Using SIESTA, the formation energy and net spin moment per atom of 11 crystals that contain oxygen were calculated with RPBE. The results are set out in the table below.

| crystal | formation energy (eV/atom) | net moment per atom (μB) |
|---|---|---|
| LaFeBiO (P4/nmm) | -1.382 | 0.764 |
| Ti2MnCdO6 (R-3) | -2.315 | 0.500 |
| La2FeBiO6 (P-6m2) | -2.231 | 0.471 |
| HfTiNi2O6 (R3) | -2.105 | 0.400 |
| HfNi2SnO6 (R3) | -1.582 | 0.400 |
| TaVO4 (P2_1/c) | -2.606 | 0.333 |
| NiAs2O6 (P-31m) | -0.846 | 0.222 |
| ZrRuPb2O6 (P4mm) | -1.701 | 0.193 |
| HfTiV2O8 (P2) | -2.647 | 0.167 |
| HfVO4 (P-4m2) | -2.631 | 0.167 |
| VAlCu4O8 (P2/m) | -1.190 | 0.000 |

Ordering the crystals by formation energy does not bring any evident order to their net spin moment per atom. The net spin moment per atom ranges from 0.000 μB for VAlCu4O8 to 0.764 μB for LaFeBiO.